For 10 crystals of space group Pm, the table lists density and volume per atom as calculated at the PBE level in VASP 6.6.1. Note on the table: the mean atomic mass is taken from the formula and is not a calculated quantity.

| crystal | density (g/cm³) | mean atomic mass (u) | volume per atom (Å³) |
|---|---|---|---|
| Zr3TiB4 | 5.865 | 45.6 | 12.9 |
| Al3H | 2.195 | 20.5 | 15.5 |
| Na16H | 1.012 | 21.7 | 35.6 |
| Rb16H | 1.626 | 80.5 | 82.2 |
| K16H | 0.882 | 36.9 | 69.4 |
| In8H | 6.715 | 102.2 | 25.3 |
| IrSiO | 9.390 | 78.8 | 13.9 |
| Si7C | 2.470 | 26.1 | 17.5 |
| Zr2BeS4 | 3.990 | 45.7 | 19.0 |
| Ga4PN3 | 5.299 | 44.0 | 13.8 |

Of all entries, Rb16H shows the largest volume per atom (82.2 Å³) and Zr3TiB4 the smallest (12.9 Å³). On the whole, the volume per atom falls as the density rises, though not for every pair. In8H and Al3H go against this: In8H has the higher density of the two (6.715 g/cm³ against 2.195 g/cm³), yet its volume per atom is larger (25.3 Å³ against 15.5 Å³). The mean atomic mass of In8H is 102.2 u, compared with 20.5 u for Al3H. Since density is mass per volume, this heavier average more than makes up for the larger volume per atom of In8H, and In8H ends up the denser of the two. I find a steady increase in volume per atom as one element moves down its group: Na16H 35.6 Å³, K16H 69.4 Å³, Rb16H 82.2 Å³.